## Exercise: minimum direct gap and volume per atom for a set of crystals of space group R32

The table below lists the minimum direct gap and volume per atom of 14 crystals of space group R32, all calculated with PBEsol in VASP 6.6.1.

| crystal | minimum direct gap (eV) | volume per atom (Å³) |
|---|---|---|
| LaLuAl2O6 | 4.97 | 10.32 |
| LuAlO3 | 4.63 | 10.81 |
| MgHfAl2O6 | 3.79 | 9.34 |
| CaZrAl2O6 | 3.72 | 9.80 |
| AlGa3O6 | 3.49 | 9.45 |
| SrHfGa2O6 | 3.39 | 11.02 |
| LiP2HO6 | 3.38 | 6.74 |
| Lu2YAlO6 | 3.15 | 12.96 |
| SrSc2ZrO6 | 3.12 | 12.54 |
| Na2VNO6 | 2.10 | 13.71 |
| CrGaO3 | 1.67 | 9.61 |
| Na2TaNO6 | 1.59 | 14.42 |
| ZrPbBi2O6 | 1.02 | 16.29 |
| SnPbBi2O6 | 0.78 | 16.58 |

As a general tendency, where the minimum direct gap is larger, the volume per atom is smaller. This does not hold for every pair. Although the minimum direct gap of LaLuAl2O6 (4.97 eV) is larger than that of LiP2HO6 (3.38 eV), the volume per atom of LaLuAl2O6 is larger: 10.32 Å³ against 6.74 Å³.